The table below lists bulk modulus, volume per atom and density for 12 crystals that contain ruthenium, all calculated with SevenNet-0 in SevenNet 0.13.0.

| crystal | structure | bulk modulus (GPa) | volume per atom (Å³) | density (g/cm³) |
|---|---|---|---|---|
| NiPtIrRu | Pmmm | 281.7 | 13.811 | 16.4 |
| AgPt2Ru | P3m1 | 204.3 | 15.732 | 15.8 |
| IrRu6 | P-3m1 | 294.4 | 14.081 | 13.5 |
| HfRu2Si2 | I4/mmm | 165.9 | 15.584 | 9.3 |
| ZrRu | CsCl type | 184.5 | 17.685 | 9.0 |
| Ba2TaRuO6 | Fm-3m | 148.8 | 13.831 | 7.8 |
| Al6CoNiRu4 | Cmmm | 169.3 | 13.113 | 7.2 |
| La2AlRuO6 | Fm-3m | 197.0 | 11.901 | 7.0 |
| SrNbRu2O6 | Fm-3m | 192.5 | 11.859 | 6.7 |
| ZrVRuSi2 | I-4m2 | 179.6 | 15.328 | 6.5 |
| Sr2ZrRuO6 | C2/m | 154.0 | 13.467 | 5.7 |
| Sr4RuSbO8 | C2/m | 93.3 | 14.884 | 5.6 |

Between Sr4RuSbO8, at 93.3 GPa, and IrRu6, at 294.4 GPa, lie all other bulk moduli of the table. Crystals with a higher density tend to have a higher bulk modulus as well. Compared with La2AlRuO6, HfRu2Si2 has a higher density, 9.3 g/cm³ against 7.0 g/cm³. Even so, its bulk modulus of 165.9 GPa is lower than that of La2AlRuO6, 197.0 GPa. Split by whether they contain strontium, the crystals give mean bulk moduli of 146.6 GPa for the 3 that do and 202.8 GPa for the others.